The table below lists the extinction coefficient at 589 nm and refractive index at 193 nm of 14 crystals of two elements, all calculated with r2SCAN+D3(BJ) in VASP.

| crystal | extinction coefficient at 589 nm | refractive index at 193 nm |
|---|---|---|
| CO2 (Cmce) | 0.000 | 1.775 |
| RuO4 (C2/c) | 0.000 | 1.759 |
| SiO2 (CdI2 type) | 0.000 | 1.827 |
| Se2C (Cmce) | 0.000 | 1.336 |
| SiSe2 (CdI2 type) | 0.325 | 2.436 |
| ZrS2 (CdI2 type) | 0.763 | 2.134 |
| MoSe2 (P6_3/mmc) | 0.766 | 1.361 |
| ZrS2 (P6_3/mmc) | 0.924 | 2.148 |
| TiS2 (P6_3/mmc) | 0.959 | 1.221 |
| AuCl3 (P2_1/c) | 1.022 | 1.755 |
| SiTe2 (CdI2 type) | 1.717 | 1.362 |
| TaS2 (R-3m) | 1.929 | 2.611 |
| Te2C (Cmce) | 2.064 | 2.099 |
| TiSe5 (Cmcm) | 2.683 | 1.080 |

ZrS2 (CdI2 type) and MoSe2 have nearly the same extinction coefficient at 589 nm (0.763 and 0.766), but clearly different values of refractive index at 193 nm, 2.134 and 1.361. The refractive index at 193 nm does not follow the extinction coefficient at 589 nm in any recognisable way here. Among the entries, 3 crystals contain oxygen. Their extinction coefficient at 589 nm averages 0.000, while the others average 1.196.